This section reports minimum direct gaps of 7 crystals of space group Pmmm, computed with HSE06 in the unnamed code. All calculations used geometries relaxed beforehand with PBEsol. Mean atomic masses in the table are derived from the formulae, not from the calculations.

| crystal | mean atomic mass (u) | minimum direct gap (eV) |
|---|---|---|
| SiGeO4 | 27 | 5.1 |
| TiGeO4 | 31 | 3.1 |
| Ti2GeSnO8 | 35 | 3.1 |
| GeSnO4 | 43 | 2.5 |
| Y3Sc4InN8 | 42 | 1.2 |
| Y3Sc4GaN8 | 39 | 1.1 |
| Pb4Se3S | 137 | 0.6 |

The largest minimum direct gap in the table belongs to SiGeO4 (5.1 eV), the smallest to Pb4Se3S (0.6 eV). A larger minimum direct gap mostly goes with a lower mean atomic mass in this set. The tendency does not hold for GeSnO4 compared with Y3Sc4GaN8. With a larger minimum direct gap (2.5 eV, against 1.1 eV for Y3Sc4GaN8), GeSnO4 has a higher mean atomic mass, 43 u against 39 u. A mean minimum direct gap of 3.5 eV is found for the 4 crystals that contain germanium, and one of 1.0 eV for the rest. Whether each of these crystals can be synthesised is not shown by calculations of this kind, and some are known only on paper.